## Bulk modulus, formation energy and shear modulus of crystals of space group Cm

This table lists the bulk modulus, formation energy and shear modulus of 11 crystals of space group Cm, calculated with PET-MAD-S 1.6 in UPET. The column of mean atomic mass is computed from composition, not from the calculations.

```
crystal	bulk modulus (GPa)	mean atomic mass (u)	formation energy (eV/atom)	shear modulus (GPa)
YGa2N3	141.8	45.1	-0.879	53
YAl3Ga2N6	179.0	32.8	-1.252	84
Ge2SnC3	162.5	50.0	0.529	123
Zr2HfNb2N5	220.2	61.7	-1.651	114
Ga2In2Sb2AsP	52.2	89.8	-0.241	27
Al6GaAs6P	68.8	50.9	-0.606	41
Ge3Sn5Pb2	43.5	122.6	0.091	20
TaNbBiAs	134.2	139.4	-0.155	79
ZrHf5AlGaN2	129.7	110.8	-1.086	89
Al2InBi2As	47.7	110.3	-0.160	26
Ga4Te2SeS3	29.2	70.9	-0.703	21
```

Values of the shear modulus lie between 20 GPa, for Ge3Sn5Pb2, and 123 GPa, for Ge2SnC3. A higher shear modulus goes, for most of the crystals, with a higher bulk modulus. One case that departs from this is ZrHf5AlGaN2, whose shear modulus of 89 GPa exceeds the 53 GPa of YGa2N3, while its bulk modulus of 129.7 GPa is lower than the 141.8 GPa of YGa2N3.

Not every crystal listed here has necessarily been made, and calculations of this kind cannot establish whether it can be. Some are known only on paper.